Computed density of states near the Fermi level and defect formation energy of selected hydrogen interstitials in crystals that contain copper

The table below lists the density of states near the Fermi level and defect formation energy of 8 hydrogen interstitials in crystals that contain copper, as calculated with PBEsol in Quantum ESPRESSO.

```
crystal	crystal structure	defect	DOS within 0.4 eV of the Fermi level (states/eV per atom)	defect formation energy (eV)
ZrCuSiP	P4/nmm	H interstitial, cell of 33 atoms	0.20	0.741
Ti2AlCu	P4/mmm	H interstitial, cell of 33 atoms	0.90	-0.432
CuO	P4_2/mmc	H interstitial, cell of 33 atoms	0.52	0.226
CuSe2	Pnnm	H interstitial, cell of 25 atoms	0.41	0.571
Cu	hcp	H interstitial, cell of 37 atoms	0.30	0.280
HfTiCuSb3	Pmm2	H interstitial, cell of 25 atoms	0.56	-0.593
Ba2LaTaCu2O8	P4/mmm	H interstitial, cell of 29 atoms	0.17	2.854
CuIr	WC type	H interstitial, cell of 37 atoms	1.06	0.188
```

Taken as a whole, the data suggest that a higher density of states near the Fermi level is usually accompanied by a lower defect formation energy. One departure from this pattern concerns the H interstitial in CuIr and the H interstitial in HfTiCuSb3. The density of states near the Fermi level of the H interstitial in CuIr is higher (1.06 states/eV per atom against 0.56 states/eV per atom), while its defect formation energy is higher (0.188 eV against −0.593 eV). With 1.06 states/eV per atom, the H interstitial in CuIr shows the highest density of states near the Fermi level of the set, while the H interstitial in Ba2LaTaCu2O8, with 0.17 states/eV per atom, shows the lowest. All defects considered here are neutral. Their energies are given for exchange of atoms with the pure elements.